### Crystals of four elements compared by minimum optical phonon frequency, bulk modulus, Poisson's ratio and shear modulus

The table lists minimum optical phonon frequency, bulk modulus, Poisson's ratio and shear modulus for 18 crystals of four elements, all computed with PET-OMat-S in UPET 0.3.1.

```json
[
  {"crystal": "TaNb2CN2", "structure": "Imm2", "min. optical phonon at Γ (cm⁻¹)": 112.2, "bulk modulus (GPa)": 291.06, "Poisson's ratio": 0.2835, "shear modulus (GPa)": 147.3},
  {"crystal": "Ta5MoC3N3", "structure": "Imm2", "min. optical phonon at Γ (cm⁻¹)": 119.6, "bulk modulus (GPa)": 290.51, "Poisson's ratio": 0.2667, "shear modulus (GPa)": 160.5},
  {"crystal": "ZrHfTaN3", "structure": "P-3m1", "min. optical phonon at Γ (cm⁻¹)": 68.5, "bulk modulus (GPa)": 268.32, "Poisson's ratio": 0.3129, "shear modulus (GPa)": 114.8},
  {"crystal": "HfTiNbN3", "structure": "I4mm", "min. optical phonon at Γ (cm⁻¹)": 121.9, "bulk modulus (GPa)": 259.50, "Poisson's ratio": 0.3010, "shear modulus (GPa)": 119.0},
  {"crystal": "Zr2TiNbN4", "structure": "P4/mmm", "min. optical phonon at Γ (cm⁻¹)": 102.1, "bulk modulus (GPa)": 255.83, "Poisson's ratio": 0.2873, "shear modulus (GPa)": 126.8},
  {"crystal": "ZrV2CN2", "structure": "Imm2", "min. optical phonon at Γ (cm⁻¹)": 107.2, "bulk modulus (GPa)": 251.14, "Poisson's ratio": 0.2785, "shear modulus (GPa)": 130.5},
  {"crystal": "Sr2TiNbO6", "structure": "P4/mmm", "min. optical phonon at Γ (cm⁻¹)": 85.3, "bulk modulus (GPa)": 167.80, "Poisson's ratio": 0.2701, "shear modulus (GPa)": 91.1},
  {"crystal": "Pd2PtIrSi4", "structure": "Pm", "min. optical phonon at Γ (cm⁻¹)": 63.7, "bulk modulus (GPa)": 166.10, "Poisson's ratio": 0.3100, "shear modulus (GPa)": 72.3},
  {"crystal": "TiFe2PbO6", "structure": "R3", "min. optical phonon at Γ (cm⁻¹)": 80.2, "bulk modulus (GPa)": 144.59, "Poisson's ratio": 0.3356, "shear modulus (GPa)": 53.4},
  {"crystal": "LaYAl4Rh6", "structure": "P6/mmm", "min. optical phonon at Γ (cm⁻¹)": 17.7, "bulk modulus (GPa)": 136.26, "Poisson's ratio": 0.2793, "shear modulus (GPa)": 70.5},
  {"crystal": "Ti2CrAl12Mo", "structure": "P4/mmm", "min. optical phonon at Γ (cm⁻¹)": 86.5, "bulk modulus (GPa)": 109.33, "Poisson's ratio": 0.2037, "shear modulus (GPa)": 80.7},
  {"crystal": "Zn2AuPtGe2", "structure": "R3m", "min. optical phonon at Γ (cm⁻¹)": 32.9, "bulk modulus (GPa)": 92.66, "Poisson's ratio": 0.4379, "shear modulus (GPa)": 12.0},
  {"crystal": "MoGeSnC", "structure": "Pmm2", "min. optical phonon at Γ (cm⁻¹)": 59.6, "bulk modulus (GPa)": 89.64, "Poisson's ratio": 0.3784, "shear modulus (GPa)": 23.7},
  {"crystal": "Al3GaSb2As2", "structure": "P-4m2", "min. optical phonon at Γ (cm⁻¹)": 53.9, "bulk modulus (GPa)": 55.75, "Poisson's ratio": 0.2544, "shear modulus (GPa)": 32.8},
  {"crystal": "NaCrSeS", "structure": "R3m", "min. optical phonon at Γ (cm⁻¹)": 122.6, "bulk modulus (GPa)": 52.70, "Poisson's ratio": 0.2533, "shear modulus (GPa)": 31.1},
  {"crystal": "Mg3Zn2CdSe6", "structure": "P3m1", "min. optical phonon at Γ (cm⁻¹)": 25.4, "bulk modulus (GPa)": 47.25, "Poisson's ratio": 0.3298, "shear modulus (GPa)": 18.1},
  {"crystal": "Mg2AlCuTe4", "structure": "I-42m", "min. optical phonon at Γ (cm⁻¹)": 53.1, "bulk modulus (GPa)": 40.53, "Poisson's ratio": 0.3167, "shear modulus (GPa)": 16.9},
  {"crystal": "Na3CaYSe4", "structure": "P-43m", "min. optical phonon at Γ (cm⁻¹)": 43.2, "bulk modulus (GPa)": 33.70, "Poisson's ratio": 0.3713, "shear modulus (GPa)": 9.5}
]
```

Ta5MoC3N3 tops the table in shear modulus with 160.5 GPa, while Na3CaYSe4 sits at the bottom with 9.5 GPa. A higher shear modulus usually goes with a higher bulk modulus. One exception is ZrV2CN2. Its shear modulus is higher than that of ZrHfTaN3 (130.5 GPa vs 114.8 GPa), but its bulk modulus is lower (251.14 GPa vs 268.32 GPa). Split the table: the 6 crystals that contain nitrogen average 133.2 GPa in shear modulus, the others 42.7 GPa.